Below you will find 18 crystals that contain silver. Their density of states near the Fermi level and Fermi velocity were calculated with PBE, and GPAW was the program used.

```json
[
  {"crystal": "TiAg3 (Cu3Au type)", "DOS within 0.2 eV of the Fermi level (states/eV per atom)": 1.4, "mean Fermi velocity (×10⁵ m/s)": 2.44},
  {"crystal": "Co2NiAg (P4mm)", "DOS within 0.2 eV of the Fermi level (states/eV per atom)": 1.0, "mean Fermi velocity (×10⁵ m/s)": 2.83},
  {"crystal": "AgAuO (half-Heusler)", "DOS within 0.2 eV of the Fermi level (states/eV per atom)": 1.0, "mean Fermi velocity (×10⁵ m/s)": 1.41},
  {"crystal": "AlCoAgPt (P4mm)", "DOS within 0.2 eV of the Fermi level (states/eV per atom)": 0.9, "mean Fermi velocity (×10⁵ m/s)": 2.68},
  {"crystal": "Ti2Ag (I4/mmm)", "DOS within 0.2 eV of the Fermi level (states/eV per atom)": 0.7, "mean Fermi velocity (×10⁵ m/s)": 3.31},
  {"crystal": "ScAg2Au (Heusler)", "DOS within 0.2 eV of the Fermi level (states/eV per atom)": 0.7, "mean Fermi velocity (×10⁵ m/s)": 5.30},
  {"crystal": "AgPb2 (P6/mmm)", "DOS within 0.2 eV of the Fermi level (states/eV per atom)": 0.5, "mean Fermi velocity (×10⁵ m/s)": 8.40},
  {"crystal": "Mg2AgGe (F-43m)", "DOS within 0.2 eV of the Fermi level (states/eV per atom)": 0.5, "mean Fermi velocity (×10⁵ m/s)": 8.36},
  {"crystal": "AgAu2Pd (P-6m2)", "DOS within 0.2 eV of the Fermi level (states/eV per atom)": 0.4, "mean Fermi velocity (×10⁵ m/s)": 8.10},
  {"crystal": "CuAgO2 (C2/m)", "DOS within 0.2 eV of the Fermi level (states/eV per atom)": 0.4, "mean Fermi velocity (×10⁵ m/s)": 2.03},
  {"crystal": "CuAgSn (half-Heusler)", "DOS within 0.2 eV of the Fermi level (states/eV per atom)": 0.4, "mean Fermi velocity (×10⁵ m/s)": 11.27},
  {"crystal": "AlAgTe2 (R-3m)", "DOS within 0.2 eV of the Fermi level (states/eV per atom)": 0.4, "mean Fermi velocity (×10⁵ m/s)": 5.16},
  {"crystal": "LiMg2Ag (Heusler)", "DOS within 0.2 eV of the Fermi level (states/eV per atom)": 0.3, "mean Fermi velocity (×10⁵ m/s)": 10.37},
  {"crystal": "MnAg2Si (Heusler)", "DOS within 0.2 eV of the Fermi level (states/eV per atom)": 0.3, "mean Fermi velocity (×10⁵ m/s)": 6.66},
  {"crystal": "AgAu2Sn (P-6m2)", "DOS within 0.2 eV of the Fermi level (states/eV per atom)": 0.3, "mean Fermi velocity (×10⁵ m/s)": 11.20},
  {"crystal": "CdAg2Pb (Pmm2)", "DOS within 0.2 eV of the Fermi level (states/eV per atom)": 0.3, "mean Fermi velocity (×10⁵ m/s)": 8.83},
  {"crystal": "LiAg2 (CdI2 type)", "DOS within 0.2 eV of the Fermi level (states/eV per atom)": 0.3, "mean Fermi velocity (×10⁵ m/s)": 10.95},
  {"crystal": "Zn2AgAu (Heusler)", "DOS within 0.2 eV of the Fermi level (states/eV per atom)": 0.2, "mean Fermi velocity (×10⁵ m/s)": 14.14}
]
```

- Looking down the column, Zn2AgAu has the highest Fermi velocity in the table (14.14 ×10⁵ m/s), while AgAuO has the lowest (1.41 ×10⁵ m/s).
- Next, compare density of states near the Fermi level and Fermi velocity. In this table, a higher density of states near the Fermi level usually goes along with a lower Fermi velocity.
- Not every pair follows it. Compare ScAg2Au and CuAgO2: the density of states near the Fermi level of ScAg2Au is 0.7 states/eV per atom, that of CuAgO2 is 0.4 states/eV per atom, but for the Fermi velocity we find 5.30 ×10⁵ m/s for ScAg2Au and 2.03 ×10⁵ m/s for CuAgO2, so the Fermi velocity of ScAg2Au is higher.